## Computed electron mean free path at 300 K and maximum zone-centre phonon frequency without LO shift for crystals of two elements

This memo covers 8 crystals of two elements. Their electron mean free path at 300 K and maximum zone-centre phonon frequency without LO shift come from PBEsol calculations run in the unnamed plane-wave code and are given in the table that follows.

| crystal | electron mean free path at 300 K (nm) | max. phonon at Γ, no LO shift (cm⁻¹) |
|---|---|---|
| Hf2Ni (I4/mcm) | 2.16 | 224.78 |
| TiAl (P4/mmm) | 5.13 | 310.36 |
| CoSn2 (I4/mcm) | 11.33 | 230.52 |
| RhO2 (rutile) | 11.93 | 737.89 |
| LiAl (Fd-3m) | 12.31 | 368.61 |
| Al2Ni (P-3m1) | 14.55 | 361.88 |
| Cu7Ge (Fm-3m) | 20.65 | 250.69 |
| InAg7 (Fm-3m) | 29.47 | 174.33 |

The longest electron mean free path at 300 K in the table belongs to InAg7, and the shortest electron mean free path at 300 K belongs to Hf2Ni. Knowing the electron mean free path at 300 K of a crystal in this set does not tell you much about its maximum zone-centre phonon frequency without LO shift.